Calculated values of distance to the site's neighbours and change in volume per atom for point defects in crystals that contain sulfur

For 6 point defects in crystals that contain sulfur, the table gives the distance to the site's neighbours and change in volume per atom as we calculate them with CHGNet 0.3.0, using the chgnet package.

```json
[
  {"crystal": "GaCuS2", "crystal structure": "I-42d", "defect": "Si-doped, cell of 32 atoms", "mean distance to neighbours (Å)": 2.17, "change in volume (%)": -0.69},
  {"crystal": "MgCdSeS", "crystal structure": "R3m", "defect": "25% Br", "mean distance to neighbours (Å)": 2.81, "change in volume (%)": 1.57},
  {"crystal": "Cd4Se3S", "crystal structure": "R3m", "defect": "Bi-doped, cell of 32 atoms", "mean distance to neighbours (Å)": 2.76, "change in volume (%)": 1.33},
  {"crystal": "Sn2Pb3Se4S", "crystal structure": "Cm", "defect": "16.7% In", "mean distance to neighbours (Å)": 2.91, "change in volume (%)": -1.04},
  {"crystal": "AlGaCu2S4", "crystal structure": "I-42m", "defect": "As-doped, cell of 32 atoms", "mean distance to neighbours (Å)": 2.38, "change in volume (%)": 0.92},
  {"crystal": "PdS", "crystal structure": "P4_2/m", "defect": "Fe-doped, cell of 32 atoms", "mean distance to neighbours (Å)": 2.28, "change in volume (%)": -0.65}
]
```

In this table, change in volume per atom and distance to the site's neighbours show no clear relation. We split the table into the 3 crystals that contain selenium and the others. The mean distance to the site's neighbours is 2.83 Å for the first group and 2.28 Å for the second.